**Computed change in volume per atom and distance to the site's neighbours of cadmium-doped crystals that contain phosphorus**

In the following table you will find 8 cadmium-doped crystals that contain phosphorus together with their change in volume per atom and distance to the site's neighbours. All of these numbers were calculated with GFN1-xTB in tblite.

\begin{tabular}{lrrrr}
\hline
crystal & crystal structure & defect & change in volume (\%) & mean distance to neighbours (Å) \\
\hline
GaP & R3m & Cd-doped, +1.6\% biaxial strain in the (111) plane, cell of 32 atoms & 0.855 & 2.616 \\
Ga3InP4 & R3m & Cd-doped, +3\% biaxial strain in the (0001) plane, cell of 32 atoms & 0.925 & 2.605 \\
Ga2AsP & R3m & Cd-doped, cell of 28 atoms & 1.442 & 2.661 \\
Al4Ga4As5P3 & Pm & Cd-doped, cell of 32 atoms & 1.466 & 2.641 \\
Al2AsP & Cm & Cd-doped, cell of 36 atoms & 1.812 & 2.678 \\
Al2Ga2AsP3 & Fmm2 & Cd-doped, cell of 32 atoms & 1.931 & 2.663 \\
AlP & zinc blende & Cd-doped, cell of 32 atoms & 2.010 & 2.696 \\
Al3GaAs2P2 & Cm & Cd-doped, cell of 32 atoms & 2.039 & 2.677 \\
\hline
\end{tabular}

- The largest change in volume per atom in the table belongs to Cd-doped Al3GaAs2P2, at 2.039 %, and the smallest to Cd-doped GaP, at 0.855 %.
- Crystals with a larger distance to the site's neighbours mostly have a larger change in volume per atom as well.
- Compare Cd-doped GaP with Cd-doped Ga3InP4. Although Cd-doped GaP has the larger distance to the site's neighbours, 2.616 Å against 2.605 Å, its change in volume per atom of 0.855 % is smaller than that of Cd-doped Ga3InP4, 0.925 %.
- The mean change in volume per atom is 1.852 % for the 5 crystals that contain aluminium and 1.074 % for all other crystals here.